The table below lists the effective hole mass and minimum direct gap of 6 sheets that contain sulfur, all calculated with optB88-vdW in CP2K. The geometries come from an earlier relaxation with PBE+D3(BJ).

```
crystal,form,hole mass (mₑ),minimum direct gap (eV)
PtS2,single layer,1.84,1.9
WMo2Se4S2,2 layers,1.18,1.5
W2Se3S,2 layers,1.10,1.3
Bi2Sb2Te4SeS,single layer,0.47,1.1
Sn5Se3S7,single layer,0.41,1.0
ZrHf2S6,2 layers,0.27,1.2
```

- There is a general tendency for the effective hole mass to be larger in crystals whose minimum direct gap is larger.
- Exceptions exist. For ZrHf2S6, the minimum direct gap is 1.2 eV and the effective hole mass 0.27 mₑ, for Bi2Sb2Te4SeS they are 1.1 eV and 0.47 mₑ, so the minimum direct gap of ZrHf2S6 is larger while its effective hole mass is smaller.
- For minimum direct gap, the extremes are PtS2 (1.9 eV), with the largest value, and Sn5Se3S7 (1.0 eV), with the smallest value.